Below you'll find 11 crystals of three elements with their densities of states near the Fermi level. These are calculated values. The method was RPBE, run in SIESTA 5.4.2. The structures were not relaxed with the method used here. That step was done with PBE. The mean atomic mass was not calculated. It is read off from the formula of each crystal.

| crystal | mean atomic mass (u) | DOS within 0.2 eV of the Fermi level (states/eV per atom) |
|---|---|---|
| Al2CuAg (P-6m2) | 56 | 0.3 |
| NbMoN2 (P-6m2) | 54 | 0.4 |
| NiPtW2 (Pmmm) | 155 | 0.8 |
| Ni4Si3Ge (Pm) | 49 | 0.3 |
| FeCo2Pt2 (I4/mmm) | 113 | 0.9 |
| InB3N4 (P3m1) | 25 | 0.1 |
| NbWO4 (I-4m2) | 57 | 0.2 |
| CoNiPd2 (P4/mmm) | 83 | 1.6 |
| LaMnSi2 (Cmcm) | 63 | 0.4 |
| Hf2Ti3N5 (R-3m) | 57 | 0.4 |
| Fe2NiPt (P2/m) | 91 | 0.9 |

Crystals with a higher density of states near the Fermi level mostly have a higher mean atomic mass as well. It is a tendency, not a strict rule. Compare CoNiPd2 with NiPtW2. CoNiPd2 has the higher density of states near the Fermi level of the two, 1.6 states/eV per atom against 0.8 states/eV per atom. Its mean atomic mass is still lower, 83 u against 155 u. Likewise, NbMoN2 and NbWO4 do not follow it. For density of states near the Fermi level, NbMoN2 comes out at 0.4 states/eV per atom and NbWO4 at 0.2 states/eV per atom, so NbMoN2 has the higher density of states near the Fermi level. For mean atomic mass, NbMoN2 gives 54 u and NbWO4 gives 57 u, so the mean atomic mass of NbMoN2 is lower. Split the table by whether the crystals contain nickel. The 4 that do average 0.9 states/eV per atom in density of states near the Fermi level, the others 0.4 states/eV per atom. The highest density of states near the Fermi level belongs to CoNiPd2, with 1.6 states/eV per atom. The lowest belongs to InB3N4, with 0.1 states/eV per atom.